Formation energy, density and band gap of crystals that contain gallium

We worked through 11 crystals that contain gallium in SIESTA, computing the formation energy, density and band gap of each with revPBE, and the results went into the table below.

| crystal | structure | formation energy (eV/atom) | density (g/cm³) | band gap (eV) |
|---|---|---|---|---|
| Sc2GaN3 | Cmc2_1 | -1.3091 | 4.2 | 1.1 |
| Al2GaInO6 | Pm | -2.0815 | 4.9 | 2.1 |
| ScAlGa2N4 | P-42m | -0.9459 | 4.5 | 2.4 |
| AlGa5Bi6 | Cm | 0.0017 | 6.5 | 0.0 |
| GaAlN2 | R-3m | -0.5973 | 5.6 | 2.0 |
| GaInN2 | P3m1 | -0.1158 | 6.1 | 0.2 |
| YGaN2 | R-3m | -0.8152 | 6.2 | 1.5 |
| AlGa3O6 | R3 | -1.9325 | 5.5 | 2.8 |
| GaN | wurtzite | -0.4712 | 5.7 | 1.7 |
| Sc2GaInO6 | Cm | -2.4623 | 4.6 | 2.5 |
| GaIn2SbAs2 | Imm2 | -0.2559 | 5.1 | 0.0 |

The highest formation energy in the table belonged to AlGa5Bi6 (0.0017 eV/atom), and the lowest formation energy belonged to Sc2GaInO6 (-2.4623 eV/atom). There was a rough trend the other way round: a higher formation energy tended to come with a smaller band gap. An exception we marked was GaAlN2. Its formation energy of -0.5973 eV/atom was higher than the -1.3091 eV/atom of Sc2GaN3, but its band gap of 2.0 eV came out larger than the 1.1 eV of Sc2GaN3. We grouped together the 3 crystals that contain oxygen. Their formation energy averaged -2.1588 eV/atom, while the other crystals averaged -0.5636 eV/atom.

Whether each of these crystals can be made was not something these calculations could answer, and some of them exist only on paper.